Computed volume per atom and density for a set of crystals of space group Cmmm

We calculated the volume per atom and density of 7 crystals of space group Cmmm with PBEsol in VASP. The results are collected in the table below.

<table>
<tr><th>crystal</th><th>volume per atom (Å³)</th><th>density (g/cm³)</th></tr>
<tr><td>UOsB4</td><td>9.9</td><td>13.1</td></tr>
<tr><td>Fe7Co</td><td>10.9</td><td>8.6</td></tr>
<tr><td>Li2AgF6</td><td>11.2</td><td>3.9</td></tr>
<tr><td>V5In</td><td>14.2</td><td>7.2</td></tr>
<tr><td>YbPd3Pt2</td><td>17.3</td><td>14.1</td></tr>
<tr><td>Hf4TlSn2</td><td>21.5</td><td>12.8</td></tr>
<tr><td>NaLiTa2Se6</td><td>22.8</td><td>6.3</td></tr>
</table>

Among these crystals, the volume per atom ranges from 9.9 Å³ for UOsB4 to 22.8 Å³ for NaLiTa2Se6. Knowing the volume per atom of a crystal in this table does not tell us much about its density. In formula form: density in g/cm³ = 1.6605 × (mean atomic mass in u) / (volume per atom in Å³).